The table lists the volume per atom, maximum atomic spin moment and formation energy of 9 crystals that contain silicon, calculated with PBE in VASP 6.6.1.

| crystal | volume per atom (Å³) | max. spin moment of an atom (μB) | formation energy (eV/atom) |
|---|---|---|---|
| Sc2Co3Si5 (C2/c) | 13.81 | 0.2 | -0.74 |
| La3Ni8Si6 (Fmmm) | 15.36 | 0.0 | -0.68 |
| Ta6Co16Si7 (Fm-3m) | 11.98 | 0.0 | -0.58 |
| Mn2Pd3Si2 (Pbam) | 14.84 | 3.7 | -0.34 |
| CrFe11Si4 (R-3m) | 10.91 | 2.6 | -0.31 |
| Mn2IrSi2 (Pnnm) | 13.56 | 3.0 | -0.25 |
| Mn2Si5 (P4/mmm) | 13.59 | 0.5 | -0.20 |
| Li3Al9CoSi5 (P-62m) | 16.12 | 0.0 | -0.17 |
| Cr4PtSi (Pccm) | 13.20 | 1.2 | 0.04 |

Of all entries, Cr4PtSi reaches the highest formation energy (0.04 eV/atom), while Sc2Co3Si5 stays at the lowest (-0.74 eV/atom). Knowing the formation energy tells us little about the maximum atomic spin moment here.